### Defect formation energy and maximum shift of a host atom of silicon vacancies

Here are 15 silicon vacancies, each with its defect formation energy and maximum shift of a host atom. The numbers come from calculations with PET-OMAD-S, run in UPET 0.3.1.

```
crystal     crystal structure                                                                             defect  defect formation energy (eV)  max. shift of a host atom (Å)
TiPt3Si4                   Pm                                         Si vacancy (site 3 of 4), cell of 31 atoms                          2.07                            0.3
PdPtSi           half-Heusler                                                       Si vacancy, cell of 23 atoms                          2.34                            0.1
Al8Si3C3                 C2/m                                         Si vacancy (8-fold site), cell of 27 atoms                          0.37                            0.7
Si7Ge                      Cm                                         Si vacancy (site 3 of 7), cell of 31 atoms                          2.93                            2.0
ZrCuSi2                P4/nmm  Si vacancy (4-fold site), −1% biaxial strain in the (001) plane, cell of 31 atoms                          2.17                            0.1
W2MoSi6                  Fmmm                          Si vacancy (next to 3 Mo, 5 Si and 2 W), cell of 26 atoms                          2.29                            0.1
Si2GeSnC2                P3m1                                         Si vacancy (4-fold site), cell of 23 atoms                          1.51                            0.3
LaIrSi3                  I4mm                                         Si vacancy (5-fold site), cell of 44 atoms                          1.99                            0.2
ZrTiSi2                Pmn2_1                         Si vacancy (next to 2 Si, 4 Ti and 3 Zr), cell of 31 atoms                          2.57                            0.1
TiNb2MoSi8               C222                   Si vacancy (next to 1 Mo, 3 Nb, 9 Si and 1 Ti), cell of 23 atoms                          1.91                            0.1
Si3Ge                      Cm                                         Si vacancy (site 7 of 9), cell of 23 atoms                          2.47                            0.7
WSiC2                     R3m                                                       Si vacancy, cell of 27 atoms                          4.30                            0.3
BaSc4Si3               P4/mmm                                         Si vacancy (5-fold site), cell of 31 atoms                          2.43                            0.2
Pd6Si2Ge                   P3                                         Si vacancy (site 1 of 2), cell of 26 atoms                          2.67                            0.3
NiSi2                fluorite                                                       Si vacancy, cell of 23 atoms                          0.71                            0.1
```

In this table, the defect formation energy and the maximum shift of a host atom show no clear relation.